# Calculated lattice parameter a, transverse speed of sound and longitudinal speed of sound for crystals of space group Pm-3m that contain phosphorus

Each row is one of 6 crystals of space group Pm-3m that contain phosphorus, and the columns give the lattice parameter a, transverse speed of sound and longitudinal speed of sound. The numbers are calculated, using LDA as implemented in GPAW.

```
crystal,a (Å),transverse speed of sound (km/s),longitudinal speed of sound (km/s)
Ca3PCl3,5.540,3.5,6.0
Y4P3S,5.519,3.8,6.4
LaSc3P4,5.425,3.7,6.4
Zr4PN3,4.714,4.5,7.7
Ca3PN,4.619,4.6,7.4
Y4PS3,5.446,3.5,6.2
```

Roughly speaking, the crystals with the higher longitudinal speed of sound are the ones with the smaller lattice parameter a, though there are exceptions. Y4P3S and Y4PS3 go against the trend. Y4P3S has the higher longitudinal speed of sound of the two (6.4 km/s versus 6.2 km/s), but its lattice parameter a of 5.519 Å is larger than the 5.446 Å we get for Y4PS3. Of all the crystals here, Ca3PCl3 has the largest lattice parameter a, at 5.540 Å, and Ca3PN has the smallest, at 4.619 Å.